# Computed work function, band gap and mean nearest-neighbour distance in films with (11-20) faces

This table holds 12 films with (11-20) faces. The work function, band gap and mean nearest-neighbour distance shown for each were calculated with PBE in VASP.

```
crystal           crystal structure                    film  work function (eV)  band gap (eV)  mean nearest-neighbour distance (Å)
Na6SiTe(11-20)                P-6m2                   8.0 Å               2.905          0.000                                3.021
HfTiN2(11-20)                 P-6m2                   7.6 Å               3.843          0.000                                2.080
Ti2CN(11-20)                   R-3m                   4.5 Å               3.870          0.000                                2.089
Ta2SeC(11-20)                 P-6m2                   9.5 Å               3.959          0.000                                2.286
TaC(11-20)                   P6_3mc                   5.1 Å               4.060          0.000                                2.034
NiAuSb2(11-20)                P-3m1                   4.2 Å               4.087          0.000                                2.543
LiCuSn2(11-20)                P-3m1                   4.2 Å               4.265          0.000                                2.581
GaAlN2(11-20)                  R-3m                   4.4 Å               4.529          0.000                                2.028
MoP(11-20)                  WC type                   8.1 Å               4.547          0.000                                2.420
AuPd(11-20)                       –  7 Å, Pd at the surface               4.918          0.000                                2.774
PtTeS(11-20)                   P3m1                   5.8 Å               5.192          0.000                                2.455
Al4P2SeS2(11-20)                  –  8 Å, Se at the surface               5.557          0.000                                2.354
```

The largest mean nearest-neighbour distance in the table belongs to Na6SiTe(11-20) (3.021 Å), the smallest to GaAlN2(11-20) (2.028 Å). Among these crystals, knowing the work function tells me little about the mean nearest-neighbour distance. The work function of TaC(11-20) (4.060 eV) is close to that of NiAuSb2(11-20) (4.087 eV). Their mean nearest-neighbour distances, 2.034 Å and 2.543 Å, differ clearly.